Results for films that contain silver: density of states near the Fermi level and work function

Calculated with PW91 in GPAW, the density of states near the Fermi level and work function of 9 films that contain silver are collected in the table below. All calculations use structures previously relaxed with PBE.

```
crystal	film	DOS within 0.2 eV of the Fermi level (states/eV per atom)	work function (eV)
InAg3Sn2(100)	7 Å, Sn at the surface	0.580	4.24
Fe4Ag(111)	8 Å, Ag at the surface	0.853	4.20
FeAg2(0001)	14 Å, Fe at the surface	1.031	4.36
CuAgAuSn(10-10)	8 Å, Ag at the surface	0.344	4.34
Ag2Rh(0001)	14 Å, Rh at the surface	1.058	5.32
Ti3AgO2(10-10)	10 Å, Ag at the surface	0.745	3.67
NiAg2(0001)	14 Å, Ni at the surface	1.182	4.78
InAg(100)	7 Å, In at the surface	0.429	4.21
AgPd5(10-10)	14 Å, Ag at the surface	1.862	4.79
```

Crystals with a higher density of states near the Fermi level mostly have a larger work function as well. Fe4Ag(111) and CuAgAuSn(10-10) run against this tendency: Fe4Ag(111) has the higher density of states near the Fermi level (0.853 states/eV per atom against 0.344 states/eV per atom), yet its work function is smaller, 4.20 eV against 4.34 eV.

Another case runs against the trend. Ti3AgO2(10-10) has a higher density of states near the Fermi level than InAg(100), 0.745 states/eV per atom against 0.429 states/eV per atom, but its work function of 3.67 eV is smaller than the 4.21 eV of InAg(100). Of all entries, AgPd5(10-10) reaches the highest density of states near the Fermi level (1.862 states/eV per atom) and CuAgAuSn(10-10) the lowest (0.344 states/eV per atom).